# A table of elastic constant C33 and mean nearest-neighbour distance for crystals of three elements

This table collects calculated elastic constant C33 and mean nearest-neighbour distance for 11 crystals of three elements, obtained with BLYP in SIESTA 5.4.2.

```json
[
  {"crystal": "Cs2HI", "structure": "P4/mbm", "C33 (GPa)": 27.05, "mean nearest-neighbour distance (Å)": 3.34},
  {"crystal": "Cs2IF", "structure": "P4/mbm", "C33 (GPa)": 37.43, "mean nearest-neighbour distance (Å)": 3.18},
  {"crystal": "CaZrSb2", "structure": "R-3m", "C33 (GPa)": 78.39, "mean nearest-neighbour distance (Å)": 3.06},
  {"crystal": "Sc2PI3", "structure": "P4/mmm", "C33 (GPa)": 112.52, "mean nearest-neighbour distance (Å)": 2.88},
  {"crystal": "CaZrP2", "structure": "R-3m", "C33 (GPa)": 130.73, "mean nearest-neighbour distance (Å)": 2.77},
  {"crystal": "Sc2PBr3", "structure": "P4/mmm", "C33 (GPa)": 145.38, "mean nearest-neighbour distance (Å)": 2.70},
  {"crystal": "Li4CdP2", "structure": "R-3m", "C33 (GPa)": 87.07, "mean nearest-neighbour distance (Å)": 2.55},
  {"crystal": "Al4AsP3", "structure": "R3m", "C33 (GPa)": 149.19, "mean nearest-neighbour distance (Å)": 2.43},
  {"crystal": "ZrRuC", "structure": "P-62m", "C33 (GPa)": 356.50, "mean nearest-neighbour distance (Å)": 2.42},
  {"crystal": "MgZrN2", "structure": "P3m1", "C33 (GPa)": 303.67, "mean nearest-neighbour distance (Å)": 2.13},
  {"crystal": "MgTiN2", "structure": "P3m1", "C33 (GPa)": 365.57, "mean nearest-neighbour distance (Å)": 2.06}
]
```

MgTiN2 has the highest elastic constant C33 in the table, 365.57 GPa, and Cs2HI has the lowest, 27.05 GPa. The elastic constant C33 and the mean nearest-neighbour distance tend to move in opposite directions: a higher elastic constant C33 usually goes with a smaller mean nearest-neighbour distance. CaZrP2 goes against this tendency: its elastic constant C33 is higher than that of Li4CdP2 (130.73 GPa against 87.07 GPa), yet its mean nearest-neighbour distance is larger (2.77 Å against 2.55 Å). Grouping the crystals shows that the 3 which contain iodine reach a mean elastic constant C33 of 59.00 GPa, against 202.06 GPa for the others.